# Computed minimum direct gaps for a set of crystals that contain oxygen

Table 1 gives calculated values of minimum direct gaps for 10 crystals that contain oxygen. The calculations used HSE06 and were run in VASP. The atomic positions and cell shapes had been optimised with r2SCAN in advance. The column of mean atomic masses is derived from the formulas, not from the calculations.

| crystal | structure | mean atomic mass (u) | minimum direct gap (eV) |
|---|---|---|---|
| BaSnO3 | cubic perovskite | 61 | 2.920 |
| Hf3TiO8 | Pmmm | 59 | 3.167 |
| HfGeN2O | Cc | 59 | 4.824 |
| ScTaSn2O6 | P4/mmm | 56 | 2.502 |
| Sr2HfTiO6 | Fm-3m | 50 | 4.058 |
| TaVO5 | Pm | 45 | 2.701 |
| CdCO3 | R-3c | 34 | 5.606 |
| Sc4S3O3 | P2/m | 32 | 1.006 |
| V2MoO8 | Cmm2 | 30 | 2.558 |
| MgO | R-3m | 20 | 5.838 |

Within this table, the mean atomic mass and the minimum direct gap show no evident correlation. The minimum direct gap ranges from 1.006 eV for Sc4S3O3 to 5.838 eV for MgO.